# Results for point defects in crystals that contain nitrogen: maximum shift of a host atom and outward shift of the neighbours

Below are 9 point defects in crystals that contain nitrogen. For each, the maximum shift of a host atom and outward shift of the neighbours were calculated with LDA, using VASP.

| crystal | crystal structure | defect | max. shift of a host atom (Å) | mean outward shift of neighbours (Å) |
|---|---|---|---|---|
| Sc2AlN3 | C2/m | Al-on-Sc antisite (site 1 of 2), cell of 36 atoms | 0.09 | -0.070 |
| AlN | wurtzite | N vacancy, cell of 35 atoms | 0.04 | -0.025 |
| HfTi2N2O | I4mm | Ti vacancy (next to 5 N and 1 O), cell of 29 atoms | 0.14 | 0.061 |
| Al5BP2N4 | P3m1 | Al-on-P antisite (3-fold site), cell of 36 atoms | 0.23 | 0.097 |
| Li5ScTeN2 | P4/mmm | Li vacancy (10-fold site), cell of 35 atoms | 0.10 | 0.105 |
| TiMoN2 | P-3m1 | Mo vacancy, cell of 35 atoms | 0.23 | 0.066 |
| TaNbVN3 | P3m1 | Nb-on-V antisite, cell of 24 atoms | 0.05 | 0.043 |
| ZrTiN | Pmn2_1 | Ti vacancy, cell of 23 atoms | 0.15 | 0.075 |
| WMo3N4 | P-3m1 | Mo-on-W antisite, cell of 32 atoms | 0.01 | 0.006 |

The outward shift of the neighbours spans a range from -0.070 Å for the Al-on-Sc antisite in Sc2AlN3 to 0.105 Å for the Li vacancy in Li5ScTeN2. The maximum shift of a host atom and the outward shift of the neighbours tend to rise together. Where the maximum shift of a host atom is larger, the outward shift of the neighbours is mostly larger too. The Mo vacancy in TiMoN2 is an exception. Its maximum shift of a host atom is larger than that of the Li vacancy in Li5ScTeN2 (0.23 Å against 0.10 Å). Yet its outward shift of the neighbours, 0.066 Å, is smaller than that of the Li vacancy in Li5ScTeN2, 0.105 Å. Consider the 3 crystals that contain aluminium. Their mean outward shift of the neighbours is 0.001 Å. The remaining crystals average 0.059 Å.